This section treats 11 crystals that contain tin. The table gives their volume per atom and formation energy, each computed with r2SCAN+rVV10 in the unnamed plane-wave code.

| crystal | volume per atom (Å³) | formation energy (eV/atom) |
|---|---|---|
| SnSiO4 (Immm) | 9.869 | -2.3077 |
| Zr2GeSnO8 (I-4) | 10.916 | -2.8443 |
| SnSb2O6 (R3) | 14.513 | -1.3739 |
| Zn2SiSnP4 (I-4) | 20.508 | -0.3221 |
| VMnSn2Se8 (P-1) | 23.502 | -0.5476 |
| AuSnSb (Pmn2_1) | 25.422 | -0.1026 |
| Sn2PbSeS2 (Cmcm) | 25.728 | -0.5390 |
| MgSnS2 (P4/nmm) | 25.966 | -0.8738 |
| Sn4TeSeS2 (Pm) | 27.459 | -0.4524 |
| Sn2Te5SeC (P3m1) | 27.913 | 0.4080 |
| HgSnPb4Te6 (P-3m1) | 32.581 | -0.3724 |

The table shows a general tendency for the formation energy to rise as the volume per atom rises. Compare MgSnS2 with Zn2SiSnP4. The volume per atom of MgSnS2 is larger (25.966 Å³ against 20.508 Å³), while its formation energy is lower (-0.8738 eV/atom against -0.3221 eV/atom). Among these crystals, HgSnPb4Te6 has the largest volume per atom, 32.581 Å³, and SnSiO4 the smallest, 9.869 Å³.